# Table of density of states near the Fermi level and work function for films that contain carbon

Below are calculated values of the density of states near the Fermi level and work function for 12 films that contain carbon. The method is PBEsol, and the program is SIESTA. The crystal structures had been relaxed with PBE before these calculations.

| crystal | crystal structure | film | DOS within 0.2 eV of the Fermi level (states/eV per atom) | work function (eV) |
|---|---|---|---|---|
| Hf6C5(110) | C2/m | 4.7 Å | 0.703 | 2.570 |
| HfTiCN(110) | P4/mmm | 4.4 Å | 0.329 | 2.773 |
| La3Y2C10(110) | – | 14 Å, Y at the surface | 0.314 | 2.869 |
| Ti4CN(100) | Cmmm | 14.1 Å | 0.769 | 3.113 |
| Ta2C(10-10) | CdI2 type | 10.8 Å | 0.652 | 3.171 |
| ZrHf2CN2(10-10) | P-3m1 | 11.3 Å | 0.280 | 3.413 |
| Ti3WC4(11-20) | R-3m | 7.7 Å | 0.366 | 3.812 |
| TaC(11-20) | WC type | 10.7 Å | 0.606 | 3.820 |
| MoC(11-20) | WC type | 8.8 Å | 0.464 | 4.035 |
| HfTaNbC3(001) | – | 10 Å, Nb at the surface | 0.354 | 4.067 |
| HfTaWC3(001) | – | 10 Å, W at the surface | 0.336 | 4.657 |
| SiC(10-10) | NiAs type | 7.5 Å | 0.444 | 5.974 |

The density of states near the Fermi level ranges from 0.280 states/eV per atom for ZrHf2CN2(10-10) to 0.769 states/eV per atom for Ti4CN(100). No clear link between the work function and the density of states near the Fermi level can be seen here. Ti3WC4(11-20) and TaC(11-20) have nearly the same work function, 3.812 eV and 3.820 eV. Their density of states near the Fermi level differs clearly, 0.366 states/eV per atom against 0.606 states/eV per atom.